**Values of change in volume per atom and distance to the site's neighbours in point defects in crystals that contain scandium**

The table below lists the change in volume per atom and distance to the site's neighbours of 14 point defects in crystals that contain scandium, all calculated with PBE in VASP.

| crystal | crystal structure | defect | change in volume (%) | mean distance to neighbours (Å) |
|---|---|---|---|---|
| ScN | rock salt | 12.5% O | -0.6 | 2.282 |
| ScNi2 | cubic Laves | 6.25% Cu | 0.5 | 2.455 |
| Sc3AlInN5 | I4mm | 20% C | 2.5 | 2.336 |
| Y3Sc2Al2N7 | R3m | C-doped, cell of 42 atoms | 0.6 | 2.263 |
| ScAl4InN6 | Cm | 25% Cd | 8.5 | 2.271 |
| Sc2AlN3 | Immm | 6.67% C | 0.8 | 2.200 |
| ScGaN2 | R-3m | 12.5% Si | 15.6 | 2.545 |
| ScRh3B | Pm-3m | 12.5% Ti | -0.5 | 2.846 |
| Sc2Al | P6_3/mmc | Ge-doped, cell of 36 atoms | -0.6 | 3.076 |
| Y2Sc3N5 | Immm | 20% C | 2.2 | 2.411 |
| YSc2In2N5 | Cm | O-doped, cell of 30 atoms | 0.1 | 2.383 |
| ScAlN2 | P3m1 | 16.7% Si | -0.4 | 1.824 |
| Sc3InN | P4/mmm | 25% O, −0.5% biaxial strain in the (001) plane | -0.1 | 2.254 |
| LuY2ScO6 | P3m1 | Mg-doped, cell of 40 atoms | -0.2 | 2.446 |

In this table the change in volume per atom and the distance to the site's neighbours show no clear relation to each other. If you separate out the 10 crystals that contain nitrogen, their mean distance to the site's neighbours is 2.277 Å, compared with 2.706 Å for the rest.